# Net spin moments per atom in a set of crystals of space group P4/mmm

The net spin moments per atom shown below were not measured but calculated, with vdW-DF-cx in SIESTA, for 9 crystals of space group P4/mmm. It is important to know that the atomic positions and cell shapes came from an earlier relaxation with PBEsol. One column needs no calculation at all: the mean atomic mass comes straight from the formula of each crystal.

| crystal | mean atomic mass (u) | net moment per atom (μB) |
|---|---|---|
| HfCoPt6 | 175.99 | 0.00 |
| KLaRu2O6 | 47.61 | 0.00 |
| AgIr | 150.05 | 0.11 |
| CaTi3O6 | 27.97 | 0.19 |
| Ru2SnPb3O9 | 72.43 | 0.24 |
| CoNiH2 | 29.91 | 0.28 |
| HfMoO4 | 56.41 | 0.33 |
| FeNiPdPt | 104.01 | 1.13 |
| Fe6AuPt | 90.89 | 2.02 |

If we compare the net spin moment per atom with the mean atomic mass, no clear pattern appears in these data.